For 10 crystals of space group P-6m2, Debye temperature, formation energy and elastic constant C13 were calculated with SevenNet-l3i5, using SevenNet. The results are collected below.

| crystal | elastic Debye temperature (K) | formation energy (eV/atom) | C13 (GPa) |
|---|---|---|---|
| Y4As2S3 | 262.61 | −1.602 | 40.31 |
| TiNbAlC | 497.99 | −0.682 | 102.44 |
| TaW2N3 | 421.34 | −0.443 | 263.78 |
| NbAlMoC | 427.95 | −0.363 | 127.83 |
| GaNi6Sn | 350.97 | −0.240 | 123.80 |
| Mo2SiC | 471.00 | −0.187 | 131.68 |
| Al3Cu5 | 287.22 | −0.140 | 67.41 |
| Fe2BiP | 240.20 | −0.054 | 57.38 |
| FeCo4Ni3 | 433.95 | −0.039 | 95.96 |
| MgCo4Ge | 388.68 | 0.018 | 67.22 |

Elastic constant C13 and formation energy do not appear to be linked in any clear way here. The formation energy ranges from −1.602 eV/atom for Y4As2S3 to 0.018 eV/atom for MgCo4Ge.